Data on point defects in crystals that contain zinc: maximum gap near the Fermi level and defect formation energy

For 12 point defects in crystals that contain zinc, the maximum gap near the Fermi level and defect formation energy were calculated with PBE using Quantum ESPRESSO 7.5, and the results are given below.

<table>
<tr><th>crystal</th><th>crystal structure</th><th>defect</th><th>max. gap near the Fermi level (eV)</th><th>defect formation energy (eV)</th></tr>
<tr><td>MgZnO2</td><td>P-4m2</td><td>O vacancy, cell of 31 atoms</td><td>2.062</td><td>4.656</td></tr>
<tr><td>ZnO</td><td>wurtzite</td><td>Li interstitial, cell of 37 atoms</td><td>0.730</td><td>−0.190</td></tr>
<tr><td>Zn2GeSnO6</td><td>R3</td><td>Zn-on-Ge antisite, cell of 40 atoms</td><td>1.282</td><td>3.955</td></tr>
<tr><td>ZnCdTe2</td><td>P3m1</td><td>Zn-on-Te antisite (next to 1 Cd and 3 Zn), cell of 36 atoms</td><td>0.524</td><td>3.191</td></tr>
<tr><td>ZnCd5Se5S</td><td>Pm</td><td>Cd vacancy (site 5 of 5), cell of 23 atoms</td><td>0.718</td><td>3.215</td></tr>
<tr><td>MgZnW2O8</td><td>P2</td><td>W vacancy (site 2 of 2), cell of 23 atoms</td><td>2.515</td><td>12.802</td></tr>
<tr><td>ZnCdTeSe</td><td>R3m</td><td>Cd-on-Zn antisite, cell of 28 atoms</td><td>0.568</td><td>0.155</td></tr>
<tr><td>Zn3Cd2S5</td><td>R3m</td><td>S-on-Cd antisite (site 1 of 2), cell of 30 atoms</td><td>0.985</td><td>3.097</td></tr>
<tr><td>ZnSe</td><td>zinc blende</td><td>Zn interstitial, cell of 33 atoms</td><td>0.551</td><td>4.030</td></tr>
<tr><td>Mg5Zn2O7</td><td>C2/m</td><td>O vacancy (next to 4 Mg and 2 Zn), cell of 41 atoms</td><td>2.491</td><td>5.244</td></tr>
<tr><td>MgZn5O6</td><td>R3</td><td>O vacancy (site 1 of 4), cell of 23 atoms</td><td>1.260</td><td>4.152</td></tr>
<tr><td>Mg5Zn3O8</td><td>C2/m</td><td>O vacancy (site 3 of 4), cell of 31 atoms</td><td>1.603</td><td>4.623</td></tr>
</table>

A higher defect formation energy is, as a rule, accompanied by a larger maximum gap near the Fermi level. The tendency does not hold for the Zn interstitial in ZnSe and the S-on-Cd antisite in Zn3Cd2S5. Although the defect formation energy of the Zn interstitial in ZnSe, 4.030 eV, is higher than that of the S-on-Cd antisite in Zn3Cd2S5, 3.097 eV, its maximum gap near the Fermi level of 0.551 eV is smaller than the 0.985 eV of the S-on-Cd antisite in Zn3Cd2S5. Of the crystals, 5 contain magnesium. Their mean maximum gap near the Fermi level is 1.986 eV, compared with 0.765 eV for the remainder.

The energies listed are for neutral defects. The pure elements serve as the source and sink of exchanged atoms.